The table summarizes TASK results from GPAW 26.7.0 for the maximum gap near the Fermi level and maximum atomic spin moment of 7 point defects in crystals that contain silicon. The structures used here come from a prior relaxation with r2SCAN.

| crystal | crystal structure | defect | max. gap near the Fermi level (eV) | max. spin moment of an atom (μB) |
|---|---|---|---|---|
| SiGe | zinc blende | Re-doped, cell of 54 atoms | 0.3 | 0.82 |
| HfSiC2 | R3m | Hf vacancy, cell of 27 atoms | 0.6 | 0.29 |
| SiC | P6_3mc | W-doped, cell of 32 atoms | 1.5 | 1.38 |
| NaLiSiH6 | F-43m | H vacancy, cell of 35 atoms | 1.7 | 0.16 |
| SiS2 | I-42d | Ni-doped, cell of 24 atoms | 2.9 | 1.04 |
| SiN2 | Pa-3 | Sb-doped, cell of 24 atoms | 3.2 | 0.25 |
| SiO2 | P4_2/mnm | P-doped, cell of 24 atoms | 3.5 | 0.43 |

No obvious connection between the maximum atomic spin moment and the maximum gap near the Fermi level emerges from these values. The maximum gap near the Fermi level spans from 0.3 eV for Re-doped SiGe up to 3.5 eV for P-doped SiO2.